Calculations with PBEsol in VASP gave the density, volume per atom and band gap shown below for 8 crystals of space group R3. No calculation is needed for the mean atomic mass, which follows from the formula.

| crystal | density (g/cm³) | volume per atom (Å³) | band gap (eV) | mean atomic mass (u) |
|---|---|---|---|---|
| Al8AsP7 | 2.785 | 18.91 | 0.9 | 32 |
| Na3LiNb4O12 | 4.552 | 11.67 | 2.9 | 32 |
| V3NiSi4 | 5.374 | 12.51 | 0.0 | 40 |
| Ti2ZnCdO6 | 5.590 | 10.98 | 3.1 | 37 |
| Ni4Sb3S5 | 6.492 | 16.21 | 0.0 | 63 |
| Co6NiPdSi8 | 7.007 | 11.01 | 0.0 | 46 |
| Fe2SnPbO6 | 7.504 | 11.81 | 0.4 | 53 |
| Ni3RuSi3Ge | 7.604 | 11.85 | 0.0 | 54 |

The band gap and the mean atomic mass tend to move in opposite directions. Where the band gap is larger, the mean atomic mass is mostly lower. The tendency does not hold for Fe2SnPbO6 and V3NiSi4. Although Fe2SnPbO6 has the larger band gap, 0.4 eV against 0.0 eV, its mean atomic mass of 53 u is higher than the 40 u of V3NiSi4. The 3 crystals that contain oxygen have a mean band gap of 2.1 eV. The others average 0.2 eV.